## Crystals that contain caesium compared by minimum direct gap, maximum zone-centre phonon frequency without LO shift and minimum optical phonon frequency

Here are 11 crystals that contain caesium, each with its minimum direct gap, maximum zone-centre phonon frequency without LO shift and minimum optical phonon frequency. None of these numbers is measured. They come from r2SCAN calculations that I ran in VASP.

| crystal | minimum direct gap (eV) | max. phonon at Γ, no LO shift (cm⁻¹) | min. optical phonon at Γ (cm⁻¹) |
|---|---|---|---|
| Cs2SnI6 (Fm-3m) | 0.46 | 158.2 | 12.0 |
| Cs2PtC2 (P-3m1) | 1.40 | 1825.7 | 26.6 |
| CsCd4As3 (P4/mmm) | 0.63 | 184.6 | 39.9 |
| Cs2PdBr6 (Fm-3m) | 0.90 | 248.6 | 44.0 |
| Cs2TeCl6 (Fm-3m) | 3.08 | 281.8 | 47.5 |
| CsKCdSe2 (P-4m2) | 1.52 | 142.4 | 48.7 |
| Cs2O (R-3m) | 1.83 | 280.5 | 52.1 |
| CsLaSe2 (R-3m) | 2.83 | 162.6 | 53.2 |
| CsCdCl3 (cubic perovskite) | 2.96 | 235.0 | 53.4 |
| CsKBr2 (P-3m1) | 4.86 | 126.3 | 53.6 |
| Cs2PdF6 (Fm-3m) | 2.79 | 588.1 | 64.9 |

The largest minimum direct gap in the table belongs to CsKBr2, at 4.86 eV, and the smallest to Cs2SnI6, at 0.46 eV. Crystals with a higher minimum optical phonon frequency mostly turn out to have a larger minimum direct gap as well. The tendency does not hold for Cs2PdF6 compared with Cs2TeCl6. Although the minimum optical phonon frequency of Cs2PdF6 is higher (64.9 cm⁻¹ against 47.5 cm⁻¹), its minimum direct gap, 2.79 eV, is smaller than the 3.08 eV of Cs2TeCl6. With a minimum optical phonon frequency of 53.2 cm⁻¹ for CsLaSe2 and 53.6 cm⁻¹ for CsKBr2, the two are nearly alike in that respect. Their minimum direct gaps, 2.83 eV and 4.86 eV, are not.